# The calculated formation energy and band gap of a set of crystals of space group I4/mcm that contain oxygen

Using PBEsol in SIESTA, we calculated the formation energy and band gap of 9 crystals of space group I4/mcm that contain oxygen, and the results are collected in the table below.

\begin{tabular}{lrr}
\hline
crystal & formation energy (eV/atom) & band gap (eV) \\
\hline
SrRuO3 & -2.02 & 0.0 \\
ScAlO3 & -3.28 & 2.7 \\
YAlO3 & -3.48 & 3.6 \\
SrMnO3 & -2.59 & 0.4 \\
SrMoO3 & -2.65 & 0.0 \\
CaRuO3 & -1.98 & 0.0 \\
LaAlO3 & -3.48 & 3.5 \\
SrHfO3 & -3.60 & 4.1 \\
AlGaO3 & -2.14 & 0.5 \\
\hline
\end{tabular}

Where the band gap is larger, the formation energy is usually lower. The comparison of AlGaO3 with SrMoO3 goes against the trend. With 0.5 eV to 0.0 eV, AlGaO3 has the larger band gap, but with -2.14 eV/atom to -2.65 eV/atom, its formation energy is the higher of the two. Going down the group in ScAlO3 2.7 eV, YAlO3 3.6 eV, LaAlO3 3.5 eV, the band gap does not simply rise or fall.

It is typical for band gaps from PBEsol to fall short of measured values.